**Computed transverse speed of sound and elastic constant C13 for a set of crystals of space group P-3m1**

This table gives transverse speed of sound and elastic constant C13 for 13 crystals of space group P-3m1. The values are not measured. They were calculated with PET-MAD-S 1.6, using UPET.

```
crystal     transverse speed of sound (km/s)  C13 (GPa)
WMo2N3                                 3.905      211.0
HfW2MoN4                               3.687      206.4
Ti3Mo3C2N4                             4.986      188.3
TaNb2C3                                3.625      180.6
AlCu2Ru                                2.753       81.7
InAg2Au                                1.362       72.2
Zr4Al2CN                               4.217       65.7
Ge2PbS3                                2.549       45.9
Ge2PbSe3                               2.211       41.8
Ge2PbTe3                               2.043       33.5
Rb4TiPtF12                             1.863       20.5
Al2GaInSe6                             1.853       19.0
SrHfCl2                                2.318       16.5
```

The table shows a tendency for the transverse speed of sound to increase with the elastic constant C13. Some crystals do not fit this tendency. InAg2Au and SrHfCl2 do not follow this tendency. InAg2Au has the higher elastic constant C13 (72.2 GPa against 16.5 GPa), but its transverse speed of sound is lower (1.362 km/s against 2.318 km/s). The tendency also fails for TaNb2C3 and Zr4Al2CN. TaNb2C3 has the higher elastic constant C13 of the two (180.6 GPa and 65.7 GPa), yet the transverse speed of sound of TaNb2C3, 3.625 km/s, is lower than the 4.217 km/s of Zr4Al2CN.